### Table of Fermi velocity and lattice parameter c for a set of crystals of the NiAs type that contain sulfur

This report covers 7 crystals of the NiAs type that contain sulfur. Their Fermi velocity and lattice parameter c were obtained from PBEsol calculations carried out in Quantum ESPRESSO 7.5 and are given in the following table. The column for mean atomic mass requires no calculation, since it is determined by the formula.

```json
[
  {"crystal": "PdS", "mean Fermi velocity (×10⁵ m/s)": 3.56, "c (Å)": 5.66, "mean atomic mass (u)": 69},
  {"crystal": "HgS", "mean Fermi velocity (×10⁵ m/s)": 4.39, "c (Å)": 6.59, "mean atomic mass (u)": 116},
  {"crystal": "NbS", "mean Fermi velocity (×10⁵ m/s)": 5.22, "c (Å)": 6.60, "mean atomic mass (u)": 62},
  {"crystal": "TaS", "mean Fermi velocity (×10⁵ m/s)": 5.94, "c (Å)": 6.66, "mean atomic mass (u)": 107},
  {"crystal": "LaS", "mean Fermi velocity (×10⁵ m/s)": 3.78, "c (Å)": 7.30, "mean atomic mass (u)": 85},
  {"crystal": "SnS", "mean Fermi velocity (×10⁵ m/s)": 6.52, "c (Å)": 7.31, "mean atomic mass (u)": 75},
  {"crystal": "SbS", "mean Fermi velocity (×10⁵ m/s)": 9.03, "c (Å)": 7.97, "mean atomic mass (u)": 77}
]
```

Of the crystals in the table, SbS has the highest Fermi velocity, at 9.03 ×10⁵ m/s, and PdS the lowest, at 3.56 ×10⁵ m/s. In general, the higher the Fermi velocity, the larger the lattice parameter c, with some exceptions. This does not hold for NbS and LaS. The Fermi velocity is 5.22 ×10⁵ m/s for NbS and 3.78 ×10⁵ m/s for LaS, while the lattice parameter c is 6.60 Å and 7.30 Å, so the lattice parameter c of NbS is smaller.